### Net spin moment per atom, formation energy and lattice parameter a of crystals of space group I2_13

The table below lists net spin moment per atom, formation energy and lattice parameter a for 8 crystals of space group I2_13, calculated with PBE+U in VASP.

```
crystal,net moment per atom (μB),formation energy (eV/atom),a (Å)
Eu5Ir3Pb2,3.6,-0.306,10.41
Eu5Zn2Re3,3.1,0.701,10.10
La2Eu3Al2Ir3,2.1,-0.535,10.04
Gd5Ga2Ru3,3.6,-0.429,9.71
Gd5Be2Ru3,3.6,-0.181,9.48
Cs2Fe2O3,0.0,-1.492,8.88
Rb2Mn2O3,0.0,-1.595,8.76
K2Fe2O3,0.0,-1.521,8.38
```

As a tendency, the crystals whose formation energy is higher also show a larger lattice parameter a. Against the tendency, Gd5Be2Ru3 shows a higher formation energy than La2Eu3Al2Ir3 (-0.181 eV/atom against -0.535 eV/atom) together with a smaller lattice parameter a (9.48 Å against 10.04 Å). The 3 crystals that contain oxygen have a mean lattice parameter a of 8.67 Å. The others have a mean of 9.95 Å.